# Crystals of space group P-3m1: calculated density, density of states near the Fermi level, formation energy and mean nearest-neighbour distance

For this numerical experiment the density, density of states near the Fermi level, formation energy and mean nearest-neighbour distance of 9 crystals of space group P-3m1 were calculated with PBE+D3(BJ), using VASP, and the results are collected in the following table.

<table>
<tr><th>crystal</th><th>density (g/cm³)</th><th>DOS within 0.2 eV of the Fermi level (states/eV per atom)</th><th>formation energy (eV/atom)</th><th>mean nearest-neighbour distance (Å)</th></tr>
<tr><td>La2PI2</td><td>5.459</td><td>0.363</td><td>−1.79</td><td>3.072</td></tr>
<tr><td>TaSn2Te6</td><td>7.602</td><td>0.645</td><td>−0.13</td><td>2.912</td></tr>
<tr><td>VSnTe4</td><td>6.909</td><td>0.700</td><td>−0.15</td><td>2.837</td></tr>
<tr><td>Sn3Te2Se4</td><td>6.310</td><td>0.279</td><td>−0.27</td><td>2.815</td></tr>
<tr><td>HfTiSe4</td><td>6.714</td><td>0.200</td><td>−1.21</td><td>2.607</td></tr>
<tr><td>VPt2Te2Se4</td><td>8.643</td><td>0.501</td><td>−0.39</td><td>2.581</td></tr>
<tr><td>Zn2Ga2Se5</td><td>6.118</td><td>0.261</td><td>−0.44</td><td>2.573</td></tr>
<tr><td>PtIrO4</td><td>10.460</td><td>0.445</td><td>−0.49</td><td>2.035</td></tr>
<tr><td>CaLi2SiO4</td><td>2.823</td><td>0.109</td><td>−2.18</td><td>1.929</td></tr>
</table>

The calculated density reaches its largest value for PtIrO4, namely 10.460 g/cm³, and its smallest for CaLi2SiO4, namely 2.823 g/cm³. As a rule, though not without exceptions, the crystals with a higher density are also those with a higher density of states near the Fermi level. Not all crystals follow the trend, as HfTiSe4 and La2PI2 show. The density is higher for HfTiSe4 (6.714 g/cm³ versus 5.459 g/cm³), but the density of states near the Fermi level of HfTiSe4, 0.200 states/eV per atom, is lower than that of La2PI2, 0.363 states/eV per atom.